PBEsol calculations performed in the unnamed plane-wave code provide the elastic constant C12, mean nearest-neighbour distance and elastic constant C33 of the 14 crystals that contain bismuth collected here.

| crystal | structure | C12 (GPa) | mean nearest-neighbour distance (Å) | C33 (GPa) |
|---|---|---|---|---|
| Bi4Se3 | R-3m | 31.53 | 2.95 | 48.80 |
| MgSn2Bi2 | R-3m | 30.84 | 3.05 | 51.82 |
| CaMg2Bi2 | P-3m1 | 26.11 | 2.99 | 62.16 |
| LuBi2ClO4 | P4/mmm | 101.52 | 2.37 | 92.23 |
| LiBiO2 | R-3m | 73.96 | 2.36 | 97.38 |
| Al2GaBiAs2 | P3m1 | 39.33 | 2.50 | 117.61 |
| Al2BiP | P3m1 | 40.16 | 2.48 | 118.12 |
| Gd2BiN | P4/nmm | 90.87 | 2.50 | 130.68 |
| Pt2Bi3Sb | R-3 | 78.59 | 2.74 | 143.44 |
| CrBiO3 | R32 | 154.15 | 2.07 | 146.30 |
| MnBiO3 | R3c | 140.51 | 2.04 | 156.74 |
| NaZr2BiO6 | R3 | 93.11 | 2.11 | 162.46 |
| LiBiO3 | R-3c | 75.08 | 1.95 | 167.95 |
| Ti3Nb3Bi2 | R32 | 133.55 | 2.71 | 177.14 |

Ti3Nb3Bi2 and Bi4Se3 mark the two ends of the elastic constant C33 range, at 177.14 GPa and 48.80 GPa respectively. A higher elastic constant C12 is, for most entries, accompanied by a higher elastic constant C33. The trend does not hold for LuBi2ClO4 and LiBiO3. Although the elastic constant C12 of LuBi2ClO4, 101.52 GPa, is higher than that of LiBiO3, 75.08 GPa, the elastic constant C33 of LuBi2ClO4 (92.23 GPa) is lower than that of LiBiO3 (167.95 GPa). A further deviation concerns Bi4Se3. Its elastic constant C12 is higher than that of CaMg2Bi2 (31.53 GPa against 26.11 GPa), but its elastic constant C33 is nevertheless lower, at 48.80 GPa compared with 62.16 GPa for CaMg2Bi2.